Computed minimum direct gap, volume per atom and density in crystals that contain oxygen

In this table you will find 8 crystals that contain oxygen. I computed their minimum direct gap, volume per atom and density with BLYP, running Quantum ESPRESSO. I have included the mean atomic mass, but it was not calculated in the same sense as the other columns. It comes from the formula alone.

```
crystal         structure  minimum direct gap (eV)  volume per atom (Å³)  mean atomic mass (u)  density (g/cm³)
LuNbO4              P-4m2                      2.0                 11.66                    55            7.878
HfTiO4              P-4m2                      2.4                 11.17                    48            7.196
TiGeO4               Cmmm                      1.2                 10.56                    31            4.837
SrHfO3   cubic perovskite                      4.1                 14.55                    63            7.168
ZnO             rock salt                      1.8                 10.49                    41            6.444
ZnO              wurtzite                      0.8                 12.67                    41            5.332
ZrSiO4               Cmmm                      1.5                 10.82                    31            4.691
LaOF               P4/nmm                      4.5                 16.94                    58            5.683
```

As a rough rule, the larger the minimum direct gap, the higher the mean atomic mass, with some exceptions. Compare ZrSiO4 and ZnO (wurtzite). The minimum direct gap is 1.5 eV for ZrSiO4 and 0.8 eV for ZnO (wurtzite), the mean atomic mass 31 u and 41 u. Here the crystal with the larger minimum direct gap has the lower mean atomic mass, contrary to the trend. I find the largest minimum direct gap for LaOF, at 4.5 eV, and the smallest for ZnO (wurtzite), at 0.8 eV.